For this exercise, 11 crystals of space group I-4 were calculated with PBE+D3(BJ) in GPAW 26.7.0, and the table gives their band gap and mean nearest-neighbour distance.

```
crystal     band gap (eV)  mean nearest-neighbour distance (Å)
Ga2HgTe4              0.8                                 2.67
Ga2HgSe4              1.0                                 2.48
Ga2CdSe4              1.4                                 2.47
BPO4                  7.3                                 1.49
AlGaCu2S4             1.2                                 2.28
GaInCu2Se4            0.0                                 2.44
GaInAg2Te4            0.3                                 2.69
GaInCu2S4             0.4                                 2.32
Si4GeC5               1.5                                 1.90
Si4PbC5               1.9                                 1.92
Ga2HgS4               1.7                                 2.35
```

Of the crystals in the table, GaInAg2Te4 has the largest mean nearest-neighbour distance, 2.69 Å, and BPO4 the smallest, 1.49 Å. On the whole, the band gap decreases as the mean nearest-neighbour distance increases. A case that runs against it is Ga2HgTe4, whose mean nearest-neighbour distance of 2.67 Å exceeds the 2.44 Å of GaInCu2Se4, while its band gap of 0.8 eV is larger than the value for GaInCu2Se4, 0.0 eV. In the series Ga2HgS4 2.35 Å, Ga2HgSe4 2.48 Å, Ga2HgTe4 2.67 Å, only one element changes, and the mean nearest-neighbour distance increases every time it is replaced by the next heavier one.